# Point defects in crystals that contain nitrogen, calculated maximum atomic spin moment, defect formation energy, maximum shift of a host atom and maximum gap near the Fermi level

The table lists maximum atomic spin moment, defect formation energy, maximum shift of a host atom and maximum gap near the Fermi level for 7 point defects in crystals that contain nitrogen, calculated with PBEsol in Quantum ESPRESSO.

\begin{tabular}{lrrrrrr}
\hline
crystal & crystal structure & defect & max. spin moment of an atom (μB) & defect formation energy (eV) & max. shift of a host atom (Å) & max. gap near the Fermi level (eV) \\
\hline
Al2Ga3N5 & Cm & Ga vacancy (site 1 of 3), cell of 29 atoms & 0.45 & 7.57 & 0.194 & 1.8 \\
Ge2SiN4 & I-42d & Ge vacancy, cell of 27 atoms & 0.44 & 8.46 & 0.126 & 1.8 \\
GaAlN2 & Pmc2\_1 & H interstitial, cell of 33 atoms & 0.43 & 2.67 & 0.043 & 1.1 \\
Si3N4 & P31c & N interstitial, cell of 29 atoms & 0.23 & 7.03 & 0.435 & 2.5 \\
NaNO2 & Imm2 & Na interstitial, cell of 33 atoms & 0.09 & 0.01 & 0.423 & 2.2 \\
Si5GeN8 & I-4 & N vacancy (next to 1 Ge and 2 Si), cell of 27 atoms & 0.07 & 4.30 & 0.346 & 1.3 \\
CaLiN & Pnma & Ca-on-Li antisite, cell of 24 atoms & 0.03 & 1.76 & 0.206 & 1.4 \\
\hline
\end{tabular}

Maximum gap near the Fermi level tends to be larger where maximum shift of a host atom is larger. The N vacancy in Si5GeN8 and the Ge vacancy in Ge2SiN4 go against this: the N vacancy in Si5GeN8 has the larger maximum shift of a host atom (0.346 Å against 0.126 Å) but the smaller maximum gap near the Fermi level (1.3 eV against 1.8 eV).

Neutral defects only. Energies assume exchange of atoms with the pure elements.